## Volumes per atom of crystals of space group P-3m1 that contain sulfur

This section reports the volumes per atom of 8 crystals of space group P-3m1 that contain sulfur. The values were computed at the PET-OMat-S level using UPET 0.3.1. Unlike the other columns, the mean atomic mass comes from the formula alone.

```
crystal     volume per atom (Å³)  mean atomic mass (u)
CsAu3S2                    33.13                   131
Pb3SeS2                    28.02                   127
Sn3SeS2                    25.90                    83
TiCrS2                     15.16                    41
Ge3SeS2                    20.97                    60
ScNb2AsS4                  20.00                    54
Cd3SeS2                    21.78                    80
Ag3Bi2SbS6                 22.22                    88
```

In general, the mean atomic mass rises with the volume per atom, though not in every case. Sn3SeS2 and Ag3Bi2SbS6 run against this tendency. Sn3SeS2 has the larger volume per atom (25.90 Å³ against 22.22 Å³), yet its mean atomic mass is lower (83 u against 88 u). The volume per atom ranges from 15.16 Å³ for TiCrS2 to 33.13 Å³ for CsAu3S2. In the sequence Ge3SeS2 20.97 Å³, Sn3SeS2 25.90 Å³, Pb3SeS2 28.02 Å³, each replacement down the group raises the volume per atom.